### Defect formation energy and density of states near the Fermi level in a set of point defects in crystals that contain silicon

For 19 point defects in crystals that contain silicon, the defect formation energy and density of states near the Fermi level were calculated with PBEsol, using GPAW 26.7.0, and the results are collected in the following table.

```
crystal      crystal structure                                                                 defect  defect formation energy (eV)  DOS within 0.4 eV of the Fermi level (states/eV per atom)
Si4C                       R3m                             Si vacancy (site 1 of 8), cell of 29 atoms                          0.13                                                      0.196
TaSi3C4                   P3m1                              C vacancy (site 1 of 4), cell of 31 atoms                          0.51                                                      0.211
Si4Ge2SnC3                 R3m                                      Li interstitial, cell of 31 atoms                          0.85                                                      0.204
Ba3Al2Si2                 Immm                                    Al-on-Si antisite, cell of 35 atoms                          0.96                                                      0.577
BaSrSi4                   P2/m                             Si vacancy (site 1 of 2), cell of 23 atoms                          0.98                                                      0.384
Si4GeC                    Imm2             C-on-Si antisite (next to 1 Ge and 3 Si), cell of 30 atoms                          1.09                                                      0.047
Ti3TaSi4                  Pmmm                                           Ta vacancy, cell of 31 atoms                          1.24                                                      0.611
TiTaSi2                   R-3m                                           Si vacancy, cell of 27 atoms                          1.58                                                      0.483
MoSi4C5                   P3m1                                      Si interstitial, cell of 41 atoms                          1.68                                                      0.217
CoNi3Si8                  Cmmm             Si vacancy (next to 2 Co, 2 Ni and 6 Si), cell of 23 atoms                          1.90                                                      0.265
Pt2Si                     Fmmm  Pt vacancy, +1.2% biaxial strain in the (110) plane, cell of 23 atoms                          2.01                                                      0.311
W4Si5Ge3                    Pm                              W vacancy (site 4 of 4), cell of 23 atoms                          2.32                                                      0.145
TiSi2                     Cmcm                                       B interstitial, cell of 31 atoms                          2.47                                                      0.320
PdSi                      Pnma                                      Pd interstitial, cell of 33 atoms                          2.54                                                      0.270
CaSi2                CdI2 type                                           Ca vacancy, cell of 26 atoms                          2.65                                                      0.249
HfTi3Si4                    Pm                             Si vacancy (site 3 of 4), cell of 31 atoms                          3.03                                                      0.530
WMoSi4                    C2/m                                            W vacancy, cell of 35 atoms                          3.28                                                      0.131
NiSi2                 fluorite                                       C interstitial, cell of 25 atoms                          3.86                                                      0.273
Hf3Ti4TaSi8                 Pm                                      Ta interstitial, cell of 33 atoms                          5.21                                                      0.421
```

In this table, the density of states near the Fermi level and the defect formation energy show no clear relation. Separating the 5 crystals that contain carbon from the others gives mean defect formation energies of 0.85 eV and 2.43 eV, respectively. The highest defect formation energy is found for the Ta interstitial in Hf3Ti4TaSi8 and the lowest for the Si vacancy in Si4C.

All defects considered are neutral. Their energies are given for atoms exchanged with the pure elements.